### Crystals that contain calcium: density, density of states near the Fermi level and mean nearest-neighbour distance

We calculate the density, density of states near the Fermi level and mean nearest-neighbour distance of 15 crystals that contain calcium with PBE, running VASP 6.6.1, and collect the results in this table. The mean atomic mass column needs only the formula of each crystal, not a calculation.

<table>
<tr><th>crystal</th><th>structure</th><th>density (g/cm³)</th><th>mean atomic mass (u)</th><th>DOS within 0.2 eV of the Fermi level (states/eV per atom)</th><th>mean nearest-neighbour distance (Å)</th></tr>
<tr><td>CaLa2Sc</td><td>P-3m1</td><td>4.300</td><td>90.7</td><td>1.456</td><td>3.50</td></tr>
<tr><td>CaLi</td><td>CsCl type</td><td>1.246</td><td>23.5</td><td>0.912</td><td>3.44</td></tr>
<tr><td>CaMnSi</td><td>P4/nmm</td><td>3.405</td><td>41.0</td><td>0.730</td><td>2.60</td></tr>
<tr><td>CaCuSO</td><td>Cmcm</td><td>4.035</td><td>37.9</td><td>0.599</td><td>2.19</td></tr>
<tr><td>CaTiBePb2</td><td>P4/nmm</td><td>7.162</td><td>102.3</td><td>0.541</td><td>2.79</td></tr>
<tr><td>CaLaAl8</td><td>Cmmm</td><td>3.072</td><td>39.5</td><td>0.476</td><td>2.75</td></tr>
<tr><td>Ca2Hg3Ge</td><td>R-3m</td><td>8.241</td><td>125.8</td><td>0.472</td><td>3.14</td></tr>
<tr><td>Ca2SbPS6</td><td>Fm-3m</td><td>3.164</td><td>42.5</td><td>0.469</td><td>2.53</td></tr>
<tr><td>CaN2</td><td>I4/mmm</td><td>2.889</td><td>22.7</td><td>0.457</td><td>1.62</td></tr>
<tr><td>CaOsSO2</td><td>P4/mmm</td><td>6.200</td><td>58.9</td><td>0.434</td><td>2.23</td></tr>
<tr><td>BaCaCd2Si2</td><td>Pmm2</td><td>4.555</td><td>76.4</td><td>0.405</td><td>2.87</td></tr>
<tr><td>Ca2CdCuS4</td><td>P4/mmm</td><td>3.804</td><td>48.0</td><td>0.334</td><td>2.76</td></tr>
<tr><td>CaLi4CdSn2</td><td>R-3m</td><td>4.218</td><td>52.2</td><td>0.273</td><td>2.86</td></tr>
<tr><td>CaNiBN</td><td>P4/nmm</td><td>4.314</td><td>30.9</td><td>0.157</td><td>1.84</td></tr>
<tr><td>Ca2CdSnS4</td><td>P4/mmm</td><td>3.940</td><td>54.9</td><td>0.085</td><td>2.85</td></tr>
</table>

At 8.241 g/cm³, the density of Ca2Hg3Ge is the highest in the table. CaLi sits at the other end with 1.246 g/cm³. Crystals with a higher density mostly have a higher mean atomic mass as well. CaNiBN breaks the pattern relative to Ca2CdCuS4. Its density is higher (4.314 g/cm³ against 3.804 g/cm³), while its mean atomic mass is lower (30.9 u against 48.0 u). The heavier atoms of Ca2CdCuS4 would raise its density, but each occupies 21.0 Å³, while each atom of CaNiBN occupies 11.9 Å³. That difference in volume makes Ca2CdCuS4 the less dense crystal. CaCuSO and Ca2SbPS6 give another counterexample. Compared with Ca2SbPS6, CaCuSO shows a higher density (4.035 g/cm³ versus 3.164 g/cm³) together with a lower mean atomic mass (37.9 u versus 42.5 u). Ca2SbPS6 is less dense than CaCuSO despite its heavier atoms. The reason is the volume per atom, 22.3 Å³ for Ca2SbPS6 against 15.6 Å³ for CaCuSO.